**Table of Poisson's ratio, transverse speed of sound and longitudinal speed of sound for crystals that contain selenium**

The table lists the Poisson's ratio, transverse speed of sound and longitudinal speed of sound of 17 crystals that contain selenium. All values were calculated with MACE-MPA-0 in MACE 0.3.16. A calculated result does not prove that a crystal can be made. Some of these crystals exist only on paper.

| crystal | structure | Poisson's ratio | transverse speed of sound (km/s) | longitudinal speed of sound (km/s) |
|---|---|---|---|---|
| CsAlSe2 | Fd-3m | 0.4336 | 1.084 | 3.2 |
| Cs2TeSe2 | Cmc2_1 | 0.2850 | 1.152 | 2.1 |
| ZnHg3Se2S2 | P3m1 | 0.3660 | 1.374 | 3.0 |
| MgZnHg2Se4 | Pmm2 | 0.3408 | 1.618 | 3.3 |
| CdPbSe2 | R-3m | 0.3254 | 1.619 | 3.2 |
| In2SeS | P4/mmm | 0.2571 | 1.675 | 2.9 |
| LuTlSeS | R3m | 0.2318 | 1.855 | 3.1 |
| SiSe2 | P3_221 | 0.2423 | 1.966 | 3.4 |
| Zn4TeSeO2 | P-42m | 0.3652 | 1.969 | 4.3 |
| LiInSe2 | I4_1/amd | 0.2504 | 2.005 | 3.5 |
| Zn3Te2Se | Imm2 | 0.3003 | 2.043 | 3.8 |
| Fe4Sb2TeSe | P-6m2 | 0.2655 | 2.225 | 3.9 |
| MgZnSe2 | P3m1 | 0.3224 | 2.242 | 4.4 |
| Ge7TeSe6 | C2/m | 0.2737 | 2.393 | 4.3 |
| Mg6Te2SeS3 | Pmm2 | 0.3373 | 2.428 | 4.9 |
| Be3CdTe3Se | Pmm2 | 0.2824 | 2.493 | 4.5 |
| Na4Mg2SeS3 | Fmm2 | 0.2884 | 2.627 | 4.8 |

In most cases, the crystal with the higher longitudinal speed of sound also has the higher transverse speed of sound. CsAlSe2 and In2SeS go against this tendency. The longitudinal speed of sound of CsAlSe2 is higher, at 3.2 km/s against 2.9 km/s. Yet its transverse speed of sound is lower, at 1.084 km/s against 1.675 km/s.